**Calculated effective electron mass and minimum direct gap of crystals that contain sulfur**

The table lists the effective electron mass and minimum direct gap of 7 crystals that contain sulfur, calculated with GLLB-SC in GPAW. The structures used here were obtained from an earlier relaxation with r2SCAN+D3(BJ).

| crystal | structure | electron mass (mₑ) | minimum direct gap (eV) |
|---|---|---|---|
| Mo2TeS3 | P3m1 | 0.6 | 0.91 |
| Ga3In3Se4S2 | Cm | 0.2 | 1.56 |
| WMoSe2S2 | Cm | 0.6 | 1.72 |
| HfSn2SeS5 | Cm | 0.7 | 1.99 |
| WS2 | P6_3/mmc | 0.6 | 2.16 |
| NbS2Cl2 | C2/m | 1.9 | 2.45 |
| H2S | P4_2nm | 0.8 | 7.68 |

Among these crystals, the minimum direct gap of H2S is largest, at 7.68 eV. That of Mo2TeS3 is smallest, at 0.91 eV. Crystals with a larger minimum direct gap tend to have a larger effective electron mass as well. Ga3In3Se4S2 departs from this trend: its minimum direct gap of 1.56 eV exceeds the 0.91 eV of Mo2TeS3, yet its effective electron mass of 0.2 mₑ is smaller than the 0.6 mₑ of Mo2TeS3.